**On the band gap, interlayer binding energy and layer spacing of sheets that contain selenium**

The table below collects the band gap, interlayer binding energy and layer spacing of 7 sheets that contain selenium, all of them calculated with PBE+D3(BJ) in VASP 6.6.1.

| crystal | form | band gap (eV) | binding energy of the two layers (J/m²) | layer spacing (Å) |
|---|---|---|---|---|
| SnTeSe | turned 180°, Te over Te | 0.000 | 0.432 | 5.981 |
| NbSeS | turned 180°, Se over S | 0.000 | 0.387 | 6.577 |
| WTeSe | parallel, Te over Se | 0.843 | 0.381 | 7.308 |
| MoTeSe | parallel, Se over Te | 0.777 | 0.361 | 7.291 |
| GeSeS | turned 180°, S over S | 0.000 | 0.346 | 5.897 |
| In2SeS | parallel, Se over a hollow | 1.163 | 0.292 | 8.189 |
| ZrSeS | turned 180°, S over Se | 0.431 | 0.276 | 6.466 |

A tendency can be seen between the two properties, in that a larger band gap usually comes with a larger layer spacing. Compare ZrSeS and NbSeS. Although the band gap of ZrSeS is larger (0.431 eV against 0.000 eV), its layer spacing (6.466 Å) is smaller than the 6.577 Å of NbSeS.